## Table of maximum shift of a host atom and density of states near the Fermi level: point defects in crystals that contain tin

For this table we calculated the maximum shift of a host atom and density of states near the Fermi level of 10 point defects in crystals that contain tin, using PBE+D3(BJ) as implemented in the unnamed code.

```
crystal     crystal structure                                                                 defect  max. shift of a host atom (Å)  DOS within 0.4 eV of the Fermi level (states/eV per atom)
NbSnS4                   P2/m                                      Sn interstitial, cell of 25 atoms                          0.578                                                      0.340
HfSnSe2S2                P2/m  Se vacancy, +0.5% biaxial strain in the (100) plane, cell of 23 atoms                          0.401                                                      0.127
Hf3SnSe8                P-3m1                            Se vacancy (next to 3 Hf), cell of 35 atoms                          0.393                                                      0.141
NbSn2Se2S4               P3m1                                      Sn interstitial, cell of 37 atoms                          0.380                                                      0.364
VSnSe4                   P2/m                                     Sn-on-V antisite, cell of 24 atoms                          0.257                                                      0.517
PtSnTe4                  P2/m                                    Sn-on-Pt antisite, cell of 24 atoms                          0.234                                                      0.433
CuSn3O4                  Pmm2                             Sn vacancy (site 2 of 2), cell of 31 atoms                          0.207                                                      0.229
SnO                    P4/nmm  Sn vacancy, +1.2% biaxial strain in the (001) plane, cell of 31 atoms                          0.201                                                      0.133
TaSnSe2S2                  Pm             S-on-Se antisite (next to 2 Sn and 1 Ta), cell of 24 atoms                          0.077                                                      0.324
Sn2TeSeS2                P3m1                       Se-on-S antisite (site 1 of 4), cell of 36 atoms                          0.065                                                      0.257
```

If you sort by density of states near the Fermi level, the Sn-on-V antisite in VSnSe4 comes out on top with 0.517 states/eV per atom, while the Se vacancy in HfSnSe2S2 sits at the bottom with 0.127 states/eV per atom. The density of states near the Fermi level does not follow the maximum shift of a host atom in any obvious pattern within this set.